The table below lists the change in volume per atom, distance to the site's neighbours and substitution energy of 12 fluorine-doped crystals that contain carbon, calculated with PET-MAD-S 1.6 in UPET.

| crystal | crystal structure | defect | change in volume (%) | mean distance to neighbours (Å) | substitution energy (eV) |
|---|---|---|---|---|---|
| HfTi3CN3 | P4/mmm | F-doped, cell of 32 atoms | 1.526 | 2.3949 | −1.10 |
| Nb4WCN4 | P3m1 | F-doped, cell of 40 atoms | 0.105 | 2.3139 | −1.12 |
| HfTaC2 | R-3m | F-doped, cell of 28 atoms | 1.474 | 2.4743 | −2.28 |
| Ti3CN2 | C2/m | F-doped, cell of 36 atoms | 0.936 | 2.3129 | −0.77 |
| TaNb2CN2 | P3m1 | F-doped, cell of 24 atoms | 0.300 | 2.3249 | −1.47 |
| Si7C | P-43m | F-doped, cell of 32 atoms | 5.306 | 2.7684 | −2.15 |
| NbMo2CN2 | P3m1 | F-doped, cell of 24 atoms | 1.206 | 2.3287 | 0.08 |
| HfC | rock salt | F-doped, cell of 32 atoms | 0.485 | 2.4636 | −3.54 |
| HfWCN | P3m1 | F-doped, cell of 36 atoms | 0.508 | 2.3453 | −0.14 |
| TaNbC | C2/m | F-doped, +1.5% biaxial strain in the (11-20) plane, cell of 24 atoms | 0.023 | 2.3302 | 0.31 |
| TiTaC2 | R-3m | F-doped, cell of 28 atoms | 1.337 | 2.3944 | −2.47 |
| TaMoCN | R3m | F-doped, cell of 28 atoms | 1.494 | 2.4970 | −1.10 |

Reading down the distance to the site's neighbours column, the largest value is that of F-doped Si7C, 2.7684 Å, and the smallest value is that of F-doped Ti3CN2, 2.3129 Å. The distance to the site's neighbours and the change in volume per atom tend to rise together: where the distance to the site's neighbours is larger, the change in volume per atom is usually larger too. The trend does not hold for every pair. F-doped TaNbC has the larger distance to the site's neighbours (2.3302 Å against 2.3129 Å), yet its change in volume per atom is smaller than that of F-doped Ti3CN2 (0.023 % against 0.936 %). For the 4 entries that contain niobium, the distance to the site's neighbours averages 2.3244 Å. For all other entries it averages 2.4564 Å.

The defects are neutral, and their energies refer to atoms exchanged with the pure elements.